**A table of maximum zone-centre phonon frequency without LO shift, minimum optical phonon frequency, density and formation energy for crystals of two elements**

What follows is a table of 10 crystals of two elements together with their maximum zone-centre phonon frequency without LO shift, minimum optical phonon frequency, density and formation energy. The values are not measured but calculated, using PBE as implemented in VASP 6.6.1.

```
crystal    structure  max. phonon at Γ, no LO shift (cm⁻¹)  min. optical phonon at Γ (cm⁻¹)  density (g/cm³)  formation energy (eV/atom)
Si9Ge            R3m                                495.98                            69.56            2.608                        0.01
SiO2          rutile                                905.26                           222.99            4.133                       -2.62
SiO2            Pbcn                                883.39                           336.26            4.215                       -2.56
AgSi3          P-6m2                                209.57                           -80.37            5.071                        0.47
Ti7Nb          Im-3m                                223.19                          -136.39            5.165                        0.09
V2C        CdI2 type                                680.17                           217.22            5.777                       -0.52
SnO2            Pbcn                                686.73                           134.24            6.742                       -1.62
RuSb4         P2_1/c                                191.40                            54.74            7.568                        0.01
Zn2Pb    cubic Laves                                160.40                            54.89            8.880                        0.11
TaW6          I4/mmm                                207.07                            78.66           18.560                       -0.06
```

The densities range from 2.608 g/cm³ for Si9Ge up to 18.560 g/cm³ for TaW6. The density broadly moves against the maximum zone-centre phonon frequency without LO shift, so that crystals whose maximum zone-centre phonon frequency without LO shift is higher tend to have a density that is lower.

The tendency does not hold everywhere. Compared with AgSi3, SnO2 has the higher maximum zone-centre phonon frequency without LO shift (686.73 cm⁻¹ against 209.57 cm⁻¹) but a density that is higher, 6.742 g/cm³ against 5.071 g/cm³. AgSi3 and TaW6 have nearly the same maximum zone-centre phonon frequency without LO shift, 209.57 cm⁻¹ and 207.07 cm⁻¹, but their densities differ clearly, at 5.071 g/cm³ and 18.560 g/cm³.

Following common practice, the table reports imaginary phonon frequencies as negative values, and each of these indicates that the structure, as given, is not stable.